# Results for point defects in crystals that contain selenium: density of states near the Fermi level and change in volume per atom

This table covers 9 point defects in crystals that contain selenium. For each it gives density of states near the Fermi level and change in volume per atom, as calculated with PBE+D3(BJ) using VASP 6.6.1.

```json
[
  {"crystal": "ZrPtTeSe3", "crystal structure": "P3m1", "defect": "S-doped, cell of 24 atoms", "DOS within 0.4 eV of the Fermi level (states/eV per atom)": 0.234, "change in volume (%)": -1.8},
  {"crystal": "TaSe2", "crystal structure": "CdI2 type", "defect": "12.5% P, −3% biaxial strain in the (0001) plane", "DOS within 0.4 eV of the Fermi level (states/eV per atom)": 0.441, "change in volume (%)": -2.0},
  {"crystal": "TaWSe4", "crystal structure": "P-6m2", "defect": "25% Bi", "DOS within 0.4 eV of the Fermi level (states/eV per atom)": 0.226, "change in volume (%)": 6.2},
  {"crystal": "W3MoTe5Se3", "crystal structure": "Pm", "defect": "As-doped, cell of 24 atoms", "DOS within 0.4 eV of the Fermi level (states/eV per atom)": 0.321, "change in volume (%)": -1.2},
  {"crystal": "Pb2Se2C", "crystal structure": "I-4m2", "defect": "N-doped, cell of 25 atoms", "DOS within 0.4 eV of the Fermi level (states/eV per atom)": 0.334, "change in volume (%)": -0.1},
  {"crystal": "PtTeSe", "crystal structure": "P3m1", "defect": "11.1% P", "DOS within 0.4 eV of the Fermi level (states/eV per atom)": 0.312, "change in volume (%)": -1.1},
  {"crystal": "TiSnSe4", "crystal structure": "P2_1/m", "defect": "16.7% In", "DOS within 0.4 eV of the Fermi level (states/eV per atom)": 0.307, "change in volume (%)": -0.7},
  {"crystal": "ScVTe2Se2", "crystal structure": "P-6m2", "defect": "Bi-doped, cell of 24 atoms", "DOS within 0.4 eV of the Fermi level (states/eV per atom)": 0.722, "change in volume (%)": 2.9},
  {"crystal": "NbWSe2S2", "crystal structure": "Pm", "defect": "25% As", "DOS within 0.4 eV of the Fermi level (states/eV per atom)": 0.575, "change in volume (%)": -1.6}
]
```

No clear link between density of states near the Fermi level and change in volume per atom appears in these data. Of these crystals, Bi-doped ScVTe2Se2 has the highest density of states near the Fermi level, at 0.722 states/eV per atom. TaWSe4 with 25% Bi has the lowest density of states near the Fermi level, at 0.226 states/eV per atom.